**Calculated outward shift of the neighbours and defect formation energy of magnesium vacancies**

The table below lists the outward shift of the neighbours and defect formation energy of 12 magnesium vacancies, and every value in it was calculated with PBEsol in VASP.

| crystal | crystal structure | defect | mean outward shift of neighbours (Å) | defect formation energy (eV) |
|---|---|---|---|---|
| MgW | Cmmm | Mg vacancy, −1.5% biaxial strain in the (001) plane, cell of 35 atoms | -0.088 | 0.71 |
| Li2Mg3Au | P-3m1 | Mg vacancy (14-fold site), cell of 35 atoms | -0.195 | 0.76 |
| Mg3Cu5 | C222 | Mg vacancy (next to 8 Cu and 4 Mg), cell of 31 atoms | -0.063 | 0.85 |
| Mg | fcc | Mg vacancy, cell of 35 atoms | -0.026 | 0.90 |
| MgI2 | – | Mg vacancy, sheet, cell of 35 atoms | 0.051 | 1.26 |
| Mg2MnB6 | C2/m | Mg vacancy, cell of 26 atoms | 0.000 | 2.25 |
| MgTe | wurtzite | Mg vacancy, cell of 35 atoms | -0.197 | 2.43 |
| Mg5TeS4 | R-3m | Mg vacancy (site 2 of 3), cell of 29 atoms | 0.084 | 2.74 |
| MgZn2CdS4 | P3m1 | Mg vacancy, cell of 31 atoms | -0.069 | 5.59 |
| MgSe2O5 | Pbcn | Mg vacancy, cell of 31 atoms | 0.158 | 8.25 |
| MgZnO2 | Cm | Mg vacancy (site 1 of 3), cell of 23 atoms | 0.222 | 8.31 |
| MgZnCd2O4 | Amm2 | Mg vacancy, cell of 31 atoms | 0.332 | 8.39 |

Reading down the column, we find that the outward shift of the neighbours is largest for the Mg vacancy in MgZnCd2O4, at 0.332 Å, and smallest for the Mg vacancy in MgTe, at -0.197 Å. As a rule of thumb for this table, a higher defect formation energy mostly comes with a larger outward shift of the neighbours, even if not every pair of crystals follows it. An exception can be found in the Mg vacancy in MgTe and the Mg vacancy in Mg3Cu5. With 2.43 eV, the Mg vacancy in MgTe has a higher defect formation energy than the Mg vacancy in Mg3Cu5 with 0.85 eV, yet its outward shift of the neighbours (-0.197 Å) is smaller than the outward shift of the neighbours of the Mg vacancy in Mg3Cu5 (-0.063 Å). Averaged over the 3 crystals that contain oxygen, the outward shift of the neighbours is 0.237 Å. For all the other crystals, the average is -0.056 Å. All defects here are neutral, and their energies refer to atoms exchanged with the pure elements.